**Summary of effective electron mass and band gap across crystals of two elements**

Below are effective electron mass and band gap of 7 crystals of two elements. All values come from PBE calculations run in FLEUR. Geometries come from an earlier relaxation with PBEsol.

| crystal | electron mass (mₑ) | band gap (eV) |
|---|---|---|
| CaO (rock salt) | 0.56 | 3.642 |
| CdF2 (fluorite) | 0.38 | 3.116 |
| BeSe (zinc blende) | 0.35 | 2.614 |
| K2S (antifluorite) | 0.36 | 2.481 |
| K2Te (antifluorite) | 0.30 | 2.252 |
| K2Se (antifluorite) | 0.32 | 2.204 |
| Na2Se (antifluorite) | 0.23 | 2.098 |

In most cases a larger band gap comes with a larger effective electron mass. The comparison between BeSe and K2S breaks the pattern. The band gap is 2.614 eV for BeSe and 2.481 eV for K2S, but the effective electron mass of BeSe, 0.35 mₑ, is smaller than the 0.36 mₑ found for K2S. The 4 crystals that have the antifluorite structure have a mean effective electron mass of 0.30 mₑ. The others average 0.43 mₑ.